Crystals of space group P4/mmm with their computed maximum zone-centre phonon frequency without LO shift, mean nearest-neighbour distance and minimum optical phonon frequency

The table below lists the maximum zone-centre phonon frequency without LO shift, mean nearest-neighbour distance and minimum optical phonon frequency of 10 crystals of space group P4/mmm. All values were calculated with SevenNet-0 in SevenNet.

<table>
<tr><th>crystal</th><th>max. phonon at Γ, no LO shift (cm⁻¹)</th><th>mean nearest-neighbour distance (Å)</th><th>min. optical phonon at Γ (cm⁻¹)</th></tr>
<tr><td>CoCuW2</td><td>218.59</td><td>2.62</td><td>-67.2</td></tr>
<tr><td>GaFe6Sn</td><td>239.06</td><td>2.57</td><td>68.6</td></tr>
<tr><td>Al2CoRh</td><td>350.67</td><td>2.52</td><td>121.0</td></tr>
<tr><td>Sr6SeCN2</td><td>417.67</td><td>2.73</td><td>-149.5</td></tr>
<tr><td>BaSnSO2</td><td>431.49</td><td>2.40</td><td>-109.3</td></tr>
<tr><td>BaRu2PbO6</td><td>481.29</td><td>2.17</td><td>-102.8</td></tr>
<tr><td>SrSnSO2</td><td>550.81</td><td>2.34</td><td>-159.1</td></tr>
<tr><td>Ba2TaSbO6</td><td>563.59</td><td>2.25</td><td>-86.0</td></tr>
<tr><td>CaSnSO2</td><td>649.93</td><td>2.30</td><td>-214.5</td></tr>
<tr><td>SrHfTi2O6</td><td>765.82</td><td>2.08</td><td>-187.8</td></tr>
</table>

There is a general tendency for a higher minimum optical phonon frequency to go with a lower maximum zone-centre phonon frequency without LO shift. Do not expect it to hold for every pair. Compare Ba2TaSbO6 with Sr6SeCN2. The minimum optical phonon frequency is -86.0 cm⁻¹ for Ba2TaSbO6 and -149.5 cm⁻¹ for Sr6SeCN2, so Ba2TaSbO6 has the higher minimum optical phonon frequency. Even so, its maximum zone-centre phonon frequency without LO shift is higher: 563.59 cm⁻¹ against 417.67 cm⁻¹. There is also an exception in Al2CoRh relative to CoCuW2. Its minimum optical phonon frequency of 121.0 cm⁻¹ is higher than the -67.2 cm⁻¹ of CoCuW2, but its maximum zone-centre phonon frequency without LO shift of 350.67 cm⁻¹ is higher than CoCuW2's 218.59 cm⁻¹. Negative values in this phonon table are how imaginary frequencies are listed. If one appears, the crystal is not stable in the structure given here.